# Longitudinal speed of sound, lattice parameter a and Debye temperature of crystals with the cubic Laves structure

Listed below are 8 crystals with the cubic Laves structure with their longitudinal speed of sound, lattice parameter a and Debye temperature, as calculated with PBEsol in CP2K 2026.2.

<table>
<tr><th>crystal</th><th>longitudinal speed of sound (km/s)</th><th>a (Å)</th><th>elastic Debye temperature (K)</th></tr>
<tr><td>Au2Pb</td><td>2.955</td><td>8.0014</td><td>148.6</td></tr>
<tr><td>Au2Bi</td><td>3.201</td><td>7.9821</td><td>163.2</td></tr>
<tr><td>ZrCd2</td><td>4.361</td><td>7.9456</td><td>283.6</td></tr>
<tr><td>HfW2</td><td>4.691</td><td>7.5512</td><td>311.9</td></tr>
<tr><td>ZrW2</td><td>5.006</td><td>7.5980</td><td>323.9</td></tr>
<tr><td>LaAl2</td><td>5.255</td><td>8.1177</td><td>370.5</td></tr>
<tr><td>ZrAl2</td><td>7.334</td><td>7.4775</td><td>582.0</td></tr>
<tr><td>ScAl2</td><td>7.854</td><td>7.5552</td><td>614.9</td></tr>
</table>

Every crystal held the same place in the order of longitudinal speed of sound as in the order of Debye temperature.